# Lattice parameter a, Fermi velocity, longitudinal speed of sound and linear thermal expansion coefficient at 300 K in a set of crystals with the fcc structure

The table lists 6 crystals with the fcc structure with their lattice parameter a, Fermi velocity, longitudinal speed of sound and linear thermal expansion coefficient at 300 K, calculated with r2SCAN in VASP 6.6.1.

```json
[
  {"crystal": "Pb", "a (Å)": 4.9967, "mean Fermi velocity (×10⁵ m/s)": 14.474, "longitudinal speed of sound (km/s)": 2.3, "linear thermal expansion at 300 K (×10⁻⁶/K)": 30.6},
  {"crystal": "Au", "a (Å)": 4.1258, "mean Fermi velocity (×10⁵ m/s)": 14.231, "longitudinal speed of sound (km/s)": 3.1, "linear thermal expansion at 300 K (×10⁻⁶/K)": 18.0},
  {"crystal": "Cu", "a (Å)": 3.5790, "mean Fermi velocity (×10⁵ m/s)": 11.515, "longitudinal speed of sound (km/s)": 5.1, "linear thermal expansion at 300 K (×10⁻⁶/K)": 14.3},
  {"crystal": "Mn", "a (Å)": 3.4653, "mean Fermi velocity (×10⁵ m/s)": 4.311, "longitudinal speed of sound (km/s)": 7.5, "linear thermal expansion at 300 K (×10⁻⁶/K)": 8.8},
  {"crystal": "Rh", "a (Å)": 3.8038, "mean Fermi velocity (×10⁵ m/s)": 6.409, "longitudinal speed of sound (km/s)": 6.4, "linear thermal expansion at 300 K (×10⁻⁶/K)": 8.2},
  {"crystal": "Ru", "a (Å)": 3.7895, "mean Fermi velocity (×10⁵ m/s)": 7.072, "longitudinal speed of sound (km/s)": 7.0, "linear thermal expansion at 300 K (×10⁻⁶/K)": 8.0}
]
```

Comparing any two crystals, the one with the larger linear thermal expansion coefficient at 300 K usually has the lower longitudinal speed of sound. The tendency does not hold for Mn and Rh. Although Mn has the larger linear thermal expansion coefficient at 300 K, 8.8 ×10⁻⁶/K compared with 8.2 ×10⁻⁶/K, its longitudinal speed of sound of 7.5 km/s is higher than the 6.4 km/s of Rh. The linear thermal expansion coefficient at 300 K ranges from 8.0 ×10⁻⁶/K for Ru to 30.6 ×10⁻⁶/K for Pb.